This table holds the calculated outward shift of the neighbours and maximum shift of a host atom of 12 point defects in crystals that contain nitrogen. The calculations were done in VASP 6.6.1 at the r2SCAN level.

```
crystal	crystal structure	defect	mean outward shift of neighbours (Å)	max. shift of a host atom (Å)
Ga8As7N	R3	N-on-As antisite (site 2 of 3), cell of 32 atoms	-0.37	0.43
BeSiN2	Pna2_1	Be-on-Si antisite, cell of 32 atoms	0.05	0.16
YSc2InN4	P2/m	N vacancy (next to 2 In, 3 Sc and 1 Y), cell of 31 atoms	0.04	0.14
MoN	P6_3/mmc	Mo vacancy (site 2 of 2), cell of 31 atoms	0.01	0.10
SiGe5N8	Pm	Si-on-Ge antisite (site 5 of 5), cell of 28 atoms	-0.08	0.09
Al5GaN6	P3m1	N vacancy (site 4 of 6), cell of 47 atoms	-0.03	0.07
Al2Ga3InP3N3	P31m	Ga-on-Al antisite, cell of 36 atoms	0.06	0.06
TiTaCN	P4/mmm	C-on-N antisite, cell of 32 atoms	-0.04	0.05
ZrTi3N4	Pm-3m	Zr-on-Ti antisite, cell of 32 atoms	0.05	0.05
Zr3HfCN3	R3m	Hf-on-Zr antisite (site 3 of 3), cell of 32 atoms	-0.03	0.03
AlGaAsN	P3m1	Ga-on-Al antisite, cell of 36 atoms	0.02	0.03
TiMoN2	P6_3/mmc	Ti-on-Mo antisite, cell of 32 atoms	-0.01	0.02
```

For these crystals, the outward shift of the neighbours and the maximum shift of a host atom appear to be unrelated. The outward shift of the neighbours is largest for the Ga-on-Al antisite in Al2Ga3InP3N3 (0.06 Å) and smallest for the N-on-As antisite in Ga8As7N (-0.37 Å).